Degree of spin polarisation near the Fermi level, net spin moment per atom, density and formation energy across crystals that contain tungsten

We calculated the degree of spin polarisation near the Fermi level, net spin moment per atom, density and formation energy of 6 crystals that contain tungsten with PBEsol, using VASP, and collected the results in the table below.

| crystal | structure | degree of spin polarisation (%) | net moment per atom (μB) | density (g/cm³) | formation energy (eV/atom) |
|---|---|---|---|---|---|
| Sr2CoWO6 | Fm-3m | 96 | 0.30 | 7.0 | -2.4063 |
| TaCrWN3 | P-6 | 71 | 0.35 | 12.3 | -0.6308 |
| CrW3CN3 | Pm | 14 | 0.13 | 14.1 | -0.4134 |
| Al5NiW2 | P4/mmm | 15 | 0.02 | 8.2 | -0.1374 |
| Co6RuW | P-6m2 | 13 | 0.41 | 12.0 | -0.0091 |
| CoAgW4 | R-3m | 3 | 0.06 | 15.7 | 0.8020 |

CoAgW4 has the highest density in the table, at 15.7 g/cm³. Sr2CoWO6 has the lowest density, at 7.0 g/cm³. The density mostly goes down as the degree of spin polarisation near the Fermi level goes up. TaCrWN3 and Al5NiW2 are an exception. TaCrWN3 has a higher degree of spin polarisation near the Fermi level than Al5NiW2 (71 % and 15 %), but a higher density (12.3 g/cm³ and 8.2 g/cm³).